**Point defects in crystals that contain gallium: maximum shift of a host atom and outward shift of the neighbours**

The maximum shift of a host atom and outward shift of the neighbours below were calculated for 9 point defects in crystals that contain gallium with SevenNet-l3i5+D3(BJ), using SevenNet.

| crystal | crystal structure | defect | max. shift of a host atom (Å) | mean outward shift of neighbours (Å) |
|---|---|---|---|---|
| AlGaInN3 | Cm | Al vacancy (site 1 of 2), cell of 23 atoms | 0.96 | 0.48 |
| Zn2Al3GaO8 | R-3m | O vacancy (next to 2 Al, 1 Ga and 1 Zn), cell of 27 atoms | 0.50 | -0.15 |
| Al4GaP5 | R3m | P vacancy (site 2 of 5), cell of 29 atoms | 0.33 | -0.24 |
| Ga3InSe4 | P3m1 | Se vacancy (site 2 of 4), cell of 31 atoms | 0.31 | 0.31 |
| Al5GaN6 | Cm | Al vacancy (site 5 of 5), cell of 35 atoms | 0.22 | 0.18 |
| LiMg6GaO8 | P4/mmm | Ga-on-Mg antisite (site 3 of 3), cell of 32 atoms | 0.10 | -0.05 |
| AlGa2As3 | Imm2 | As-on-Al antisite, cell of 30 atoms | 0.08 | 0.07 |
| GaIn3Te2Se2 | P3m1 | Te-on-Se antisite (site 2 of 2), cell of 32 atoms | 0.07 | 0.07 |
| AlGa7As8 | Pm | As-on-Ga antisite (site 5 of 5), cell of 32 atoms | 0.07 | 0.06 |

Sorting by maximum shift of a host atom leaves the outward shift of the neighbours without a clear pattern.